Band gaps of crystals of four elements

We report the band gaps of 14 crystals of four elements. The values were obtained from PBEsol+D3(BJ) calculations in GPAW 26.7.0. The geometries come from an earlier relaxation with PBE. Unlike the other columns, the mean atomic mass was not calculated but taken from the formula.

| crystal | structure | band gap (eV) | mean atomic mass (u) |
|---|---|---|---|
| MgZnSiO4 | Imma | 2.891 | 25.97 |
| AlInI6O18 | P3 | 3.243 | 45.81 |
| MgZn2CdS4 | Pm | 1.764 | 49.46 |
| MgIn4CdO8 | F-43m | 1.233 | 51.71 |
| AlGaIn2S6 | R3 | 0.608 | 51.87 |
| AlGa5As3P3 | Pm | 0.942 | 57.77 |
| Ga3InSbP3 | Pmm2 | 0.000 | 67.33 |
| ZnCdSeS | R3m | 0.476 | 72.21 |
| Ga6Sb3As2P | Pm | 0.000 | 80.37 |
| AlIn3Sb2As2 | Pmm2 | 0.000 | 95.60 |
| Ga2In2Sb3P | Pmm2 | 0.000 | 95.67 |
| In4Sb2AsP | Pm | 0.000 | 101.09 |
| ZnHg2SeS2 | P3m1 | 0.000 | 101.61 |
| Mg2Hg3Te4S | Cm | 0.228 | 119.28 |

Crystals with a larger band gap tend to have a lower mean atomic mass. A departure from this pattern appears for Mg2Hg3Te4S and Ga3InSbP3. The band gap is larger for Mg2Hg3Te4S (0.228 eV) than for Ga3InSbP3 (0.000 eV), yet the mean atomic mass is higher for Mg2Hg3Te4S (119.28 u) than for Ga3InSbP3 (67.33 u).